**Calculated band gap and surface energy of films that contain oxygen**

Unnamed-code calculations with PBEsol gave the band gap and surface energy of the 17 films that contain oxygen tabulated below.

| crystal | crystal structure | film | band gap (eV) | surface energy (J/m²) |
|---|---|---|---|---|
| BiVO4(100) | I4_1/amd | 7.3 Å | 3.04 | 0.326 |
| Mg4ZnO5(100) | C2/m | 4.3 Å | 0.55 | 3.017 |
| MgTiO3(0001) | R-3 | 13.9 Å | 3.59 | 1.105 |
| Gd2O3(0001) | P-3m1 | 5.8 Å | 2.92 | 0.871 |
| MoPbO4(001) | I4_1/a | 12.0 Å | 2.51 | 0.275 |
| Sr2Ca2BiSbO(100) | I4mm | 4.8 Å | 0.59 | 0.771 |
| ScZrTaO6(100) | P4_2nm | 9.6 Å | 3.56 | 1.169 |
| Ga2O3(100) | Pbcn | 3.7 Å | 1.88 | 1.304 |
| Ba2CuO3(100) | Immm | 3.8 Å | 0.00 | 0.683 |
| Y2BiO2(101) | I4/mmm | 7.4 Å | 0.00 | 1.007 |
| AlAgO2(10-10) | R-3m | 5.0 Å | 0.00 | 1.649 |
| NbGaO4(010) | Cmmm | 6.7 Å | 2.91 | 0.227 |
| La2ScInO6(010) | P2_1/c | 5.9 Å | 2.78 | 1.089 |
| Sr2CrO4(001) | I4/mmm | 12.5 Å | 0.00 | 0.651 |
| SnSiO4(100) | P-42_1m | 8.9 Å | 1.94 | 1.048 |
| ThSiO4(110) | I4_1/amd | 7.6 Å | 4.11 | 1.161 |
| TiO(100) | C2/m | 5.3 Å | 0.00 | 2.549 |

Knowing the surface energy says little here about the band gap.